For 10 crystals of space group I4/mmm that contain oxygen, the table gives the band gaps as calculated with PBEsol in FLEUR MaX-R8.1. We obtain the mean atomic mass from the formula alone, not from the calculations.

```
crystal,mean atomic mass (u),band gap (eV)
Na2NiO2,27.33,0.0
Sc2SO2,30.79,1.7
TiGe2O6,32.12,0.0
SrLi2Nb2O7,33.28,1.6
MgZn2O3,33.84,1.6
FeO,35.92,0.0
Y2Ti2S2O5,37.97,0.7
Ba3In2O5F2,63.30,1.8
Y2TeO2,67.48,1.0
Sr4Sb2O,87.14,0.9
```

In this table, the band gap and the mean atomic mass show no clear relation.